The table lists mean nearest-neighbour distance and formation energy for 10 crystals that contain tungsten, all calculated at the r2SCAN level with VASP 6.6.1.

| crystal | structure | mean nearest-neighbour distance (Å) | formation energy (eV/atom) |
|---|---|---|---|
| W3P | I-42m | 2.46 | −0.098 |
| HfWO5 | Pmc2_1 | 1.85 | −2.693 |
| SrNbTlWO6 | F-43m | 2.16 | −2.494 |
| HfW | P4/mmm | 2.82 | 0.360 |
| TiVW2S8 | Cmm2 | 2.32 | −0.809 |
| TaW3Si8 | C2/m | 2.62 | −0.318 |
| WN | P6_3/mmc | 2.16 | −0.305 |
| Hf3W2C5 | I-4m2 | 2.08 | −0.166 |
| TaW6 | C2/m | 2.74 | −0.050 |
| Sr4WMoO8 | Cmmm | 2.12 | −2.766 |

The mean nearest-neighbour distance mostly follows the formation energy: the higher the one, the larger the other, with some exceptions. Compare Hf3W2C5 with TiVW2S8. The formation energy of Hf3W2C5 is −0.166 eV/atom, that of TiVW2S8 −0.809 eV/atom, and yet the mean nearest-neighbour distance of Hf3W2C5 (2.08 Å) is smaller than that of TiVW2S8 (2.32 Å). Between HfWO5 (1.85 Å) and HfW (2.82 Å) lies the whole spread of mean nearest-neighbour distance in this table.